Using FLEUR at the PBEsol level, we obtain the minimum direct gaps for 11 crystals that contain nitrogen. The table below summarizes them. The crystal structures used here come from an earlier relaxation with r2SCAN. The calculations do not produce the mean atomic mass. We obtain it from the formula.

```
crystal	structure	minimum direct gap (eV)	mean atomic mass (u)
NaSnN	P6_3mc	1.328	52
Y3Sc2In3N8	Cm	1.151	51
Y6ScGaN8	P2/m	0.274	48
GaN	rock salt	2.771	42
Sc3InN4	C2/m	1.365	38
Sc4InN5	Immm	0.760	36
Sc4InN5	I4/m	1.416	36
AlBAsN	R3m	0.616	32
Sc2Al3InN6	P-3m1	1.862	31
YScAl2N4	Cm	1.651	30
LiZnN	half-Heusler	0.657	29
```

Among these crystals, GaN has the largest minimum direct gap, 2.771 eV, and Y6ScGaN8 the smallest, 0.274 eV. The data reveal no systematic link between the minimum direct gap and the mean atomic mass.